Each row is one of 14 point defects in crystals that contain indium. The columns give outward shift of the neighbours and defect formation energy. Every value was calculated with SevenNet-l3i5+D3(BJ), using SevenNet 0.13.0.

| crystal | crystal structure | defect | mean outward shift of neighbours (Å) | defect formation energy (eV) |
|---|---|---|---|---|
| ScZnInO4 | R3m | Sc-on-Zn antisite, cell of 28 atoms | -0.007 | -4.253 |
| GaIn3Te2Se2 | P3m1 | Te-on-Se antisite (site 1 of 2), cell of 32 atoms | 0.084 | 0.411 |
| GaInSbAs | R3m | Sb-on-As antisite, cell of 28 atoms | 0.127 | 0.424 |
| Ga3InSe4 | P3m1 | Se vacancy (site 4 of 4), cell of 31 atoms | -0.272 | 1.530 |
| ScInN2 | P4/mmm | N vacancy (next to 4 In and 2 Sc), cell of 31 atoms | -0.020 | 1.603 |
| ScAlIn2O6 | R3 | Al-on-Sc antisite, cell of 40 atoms | -0.125 | 1.629 |
| GaInSe2 | P-6m2 | In vacancy, cell of 31 atoms | -0.822 | 1.699 |
| AlGaInN3 | P3m1 | N vacancy (next to 1 Al and 3 In), cell of 35 atoms | -0.127 | 1.773 |
| AlIn2N3 | P3m1 | In-on-Al antisite (site 1 of 2), cell of 36 atoms | 0.218 | 2.059 |
| SrInSn | P6_3/mmc | Sr vacancy (next to 6 Sn), cell of 35 atoms | -0.045 | 2.506 |
| InP | wurtzite | In vacancy, cell of 35 atoms | -0.253 | 3.098 |
| GaInCu2O4 | Pmma | O vacancy (next to 1 Cu, 2 Ga and 1 In), cell of 31 atoms | -0.073 | 3.774 |
| AlGaIn3N5 | R3m | In vacancy (site 2 of 3), cell of 29 atoms | 0.040 | 6.331 |
| YScInN3 | Pmmm | Sc vacancy, cell of 23 atoms | 0.212 | 7.675 |

- The Sc vacancy in YScInN3 has the highest defect formation energy in the table: 7.675 eV. The Sc-on-Zn antisite in ScZnInO4 has the lowest: -4.253 eV.
- Knowing the defect formation energy of a crystal here says little about its outward shift of the neighbours.
- A mean defect formation energy of 3.888 eV holds for the 5 crystals that contain nitrogen. The remaining ones average 1.202 eV.